**Crystals that contain lanthanum: shear modulus, bulk modulus, elastic constant C44 and Debye temperature**

Calculated values (PBE, the unnamed code) of the shear modulus, bulk modulus, elastic constant C44 and Debye temperature are tabulated for 8 crystals that contain lanthanum.

| crystal | shear modulus (GPa) | bulk modulus (GPa) | C44 (GPa) | elastic Debye temperature (K) |
|---|---|---|---|---|
| LaZn (CsCl type) | 25.0 | 46.63 | 34 | 220 |
| CaLaBi2O6 (Fm-3m) | 40.3 | 112.47 | 22 | 317 |
| LaSc2GaO6 (R3) | 63.8 | 147.95 | 60 | 500 |
| La2Si3N4O3 (P-42_1m) | 81.3 | 148.88 | 71 | 572 |
| KLaSn2O6 (P4/mmm) | 82.5 | 141.77 | 75 | 505 |
| KLaZr2O6 (Fm-3m) | 85.2 | 157.68 | 68 | 548 |
| KLaHf2O6 (Fm-3m) | 92.9 | 163.80 | 74 | 485 |
| La2Al3BiO9 (P-3m1) | 120.3 | 190.10 | 106 | 609 |

The highest bulk modulus in the table is found for La2Al3BiO9 (190.10 GPa), the lowest for LaZn (46.63 GPa). The bulk modulus and the shear modulus tend to increase together. An exception is LaSc2GaO6: its bulk modulus is higher than that of KLaSn2O6 (147.95 GPa against 141.77 GPa), yet its shear modulus is lower (63.8 GPa against 82.5 GPa).